This table holds calculated band gap and ionisation energy for 13 films that contain silicon. The method is PBE, and the program is GPAW.

```
crystal        crystal structure                     film  band gap (eV)  ionisation energy (eV)
SiGe(100)                   Pnma         19.6 Å, H-capped           0.39                   4.294
Si3Ge(001)                  P2/m         20.3 Å, H-capped           0.58                   4.370
HfSiC2(11-20)                R3m                    6.6 Å           0.79                   3.782
Si2Ge3Sn(100)              I-4m2          8.2 Å, H-capped           0.88                   4.412
Si3Ge2(001)                 C2/m         16.1 Å, H-capped           0.94                   4.717
Si5Ge(100)                 I-4m2          7.8 Å, H-capped           1.21                   4.715
Si2Ge(100)                 I-4m2          5.9 Å, H-capped           1.48                   4.790
Si3Ge2Sn(100)               Imm2          4.1 Å, H-capped           1.53                   4.850
SiSn(100)                   Pmma          4.2 Å, H-capped           1.75                   4.979
MgSiN2(110)                I-42d                    4.9 Å           1.97                   4.998
Si5Se2S8(110)                  –  10 Å, Se at the surface           2.11                   6.325
SiGeO4(110)               I4_1md                    4.4 Å           3.07                   8.650
K2SiF6(110)                Fm-3m                    5.8 Å           6.66                   8.208
```

Crystals with a larger band gap mostly have a higher ionisation energy too. Compare HfSiC2(11-20) and SiGe(100). The band gap of HfSiC2(11-20) is larger, 0.79 eV against 0.39 eV, but its ionisation energy is lower: 3.782 eV against 4.294 eV.